Listed are 6 crystals of space group P-43m that contain arsenic with their bulk modulus, estimated Vickers hardness and volume per atom, each calculated with r2SCAN in VASP.

```
crystal   bulk modulus (GPa)  estimated Vickers hardness (GPa)  volume per atom (Å³)
B4As3P                   149                                22                 13.16
In4AsN3                  108                                 6                 18.41
Al4As3P                   80                                 7                 22.23
Ga4As3P                   76                                 8                 22.10
Al4Sb3As                  60                                 5                 27.78
In4Sb3As                  46                                 3                 33.51
```

A larger volume per atom mostly goes with a lower bulk modulus. The tendency does not hold for Al4As3P and Ga4As3P: the volume per atom of Al4As3P is larger (22.23 Å³ against 22.10 Å³), but its bulk modulus, 80 GPa, is higher than that of Ga4As3P, 76 GPa. The mean volume per atom is 19.16 Å³ for the 3 crystals that contain phosphorus and 26.57 Å³ for all others.